The table below lists the elastic constant C12, density, minimum optical phonon frequency and volume per atom of 12 crystals that contain sodium, all calculated with SevenNet-0 in SevenNet.

| crystal | structure | C12 (GPa) | density (g/cm³) | min. optical phonon at Γ (cm⁻¹) | volume per atom (Å³) |
|---|---|---|---|---|---|
| NaMgPt4 | P-6 | 122.7 | 14.2 | 58.2 | 16.1 |
| NaAlPt3 | P6/mmm | 104.1 | 12.1 | 50.2 | 17.5 |
| NaLaHf2O6 | P4/mmm | 75.2 | 7.4 | −65.0 | 13.9 |
| Na2CrCoO4 | P-3m1 | 66.7 | 4.3 | 54.0 | 10.7 |
| Ba2NaRuO6 | Fm-3m | 53.0 | 5.6 | −34.4 | 14.6 |
| NaYF4 | R-3m | 45.4 | 3.6 | 89.9 | 14.4 |
| Na2Hf3Cl8 | R-3m | 40.0 | 4.8 | −99.0 | 23.2 |
| Na5LiF6 | P-3m1 | 37.8 | 2.7 | 63.5 | 12.2 |
| Na2O | Pn-3m | 33.3 | 1.7 | −95.2 | 20.7 |
| NaH6SeO6F | R3 | 18.6 | 2.7 | 127.3 | 9.1 |
| RbNa2BiI6 | Fm-3m | 10.6 | 3.5 | 15.9 | 53.0 |
| Na2CaSiO4 | I-42m | −4.8 | 2.8 | 93.5 | 13.0 |

Where the volume per atom is larger, the minimum optical phonon frequency is usually lower. One pair that goes against it is NaMgPt4 and NaLaHf2O6. Although NaMgPt4 has the larger volume per atom, 16.1 Å³ compared with 13.9 Å³, its minimum optical phonon frequency of 58.2 cm⁻¹ is higher than the −65.0 cm⁻¹ of NaLaHf2O6. Among the 3 crystals that contain fluorine, the mean minimum optical phonon frequency is 93.6 cm⁻¹, compared with −2.4 cm⁻¹ among the others. The highest minimum optical phonon frequency in the table belongs to NaH6SeO6F, at 127.3 cm⁻¹, and the lowest minimum optical phonon frequency to Na2Hf3Cl8, at −99.0 cm⁻¹. In the table, negative phonon frequencies stand for imaginary ones. An imaginary frequency means the structure is not stable in this form.